Let's look at 12 crystals that contain manganese. We use the unnamed code with HSE06 to calculate their net spin moments per atom, and the table sums them up. We don't relax the structures in these runs. That step uses PBEsol, a different method, and happens first. The mean atomic mass in the table doesn't come from the calculations. We get it straight from the formula.

\begin{tabular}{lrr}
\hline
crystal & net moment per atom (μB) & mean atomic mass (u) \\
\hline
BaMnSn2 (I4/mmm) & 0.1 & 107.42 \\
Mn2CrTe3 (C2/m) & 0.2 & 90.78 \\
MnAlFePt (F-43m) & 1.6 & 83.21 \\
Ba2MnCu2Se2O2 (I4/mmm) & 0.6 & 71.85 \\
MnNiGe (P6\_3/mmc) & 1.3 & 62.09 \\
LaMnPO (P4/nmm) & 0.9 & 60.21 \\
MnSi (P2\_13) & 1.1 & 41.51 \\
MnZnO3 (R32) & 0.0 & 33.66 \\
Mn3O4 (I4\_1/amd) & 1.9 & 32.69 \\
Mn2FeCuO6 (R3) & 0.1 & 32.53 \\
MnFeF4 (Cmmm) & 0.2 & 31.13 \\
Ca2Ti2MnO8 (C2/m) & 0.2 & 27.60 \\
\hline
\end{tabular}

Of all these crystals, MnZnO3 shows the smallest net spin moment per atom at 0.0 μB, while Mn3O4 reaches 1.9 μB, the largest net spin moment per atom here. If we plot mean atomic mass against net spin moment per atom for these crystals, we get no clear pattern.